I ran SevenNet-l3i5+D3(BJ) calculations in SevenNet 0.13.0 for 14 crystals that contain molybdenum, and the table gives the resulting volume per atom and density.

```
crystal            volume per atom (Å³)  density (g/cm³)
MoSeS (Cm)                         18.7              6.1
MoSeS (P-3m1)                      18.4              6.2
MoTe4Br (P-1)                      29.1              6.5
MoTeS (P6_3mc)                     20.5              6.9
WMo3Te2SeS5 (Pm)                   19.2              7.0
MoSe2 (P6_3/mmc)                   20.1              7.0
W2MoS6 (Cm)                        17.3              7.0
W3MoS8 (R3m)                       17.3              7.2
WMo3Te2Se4S2 (Pm)                  20.4              7.5
W3MoSe2S6 (Cm)                     17.8              7.8
WMoSe4 (P2_1/m)                    20.5              8.0
W3MoSe4S4 (Cm)                     18.5              8.2
WMoSe4 (P-6m2)                     20.0              8.2
W3MoSe8 (Pmm2)                     20.0              8.9
```

There was no clear trend between the density and the volume per atom in this set. The density in g/cm³ equals 1.6605 times the mean atomic mass (in u) divided by the volume per atom (in Å³). The 9 crystals that contain tungsten had a mean density of 7.8 g/cm³, against 6.5 g/cm³ for the rest. Of all the crystals in the table, W3MoSe8 came out with the highest density, 8.9 g/cm³, while MoSeS (Cm) came out with the lowest density, 6.1 g/cm³.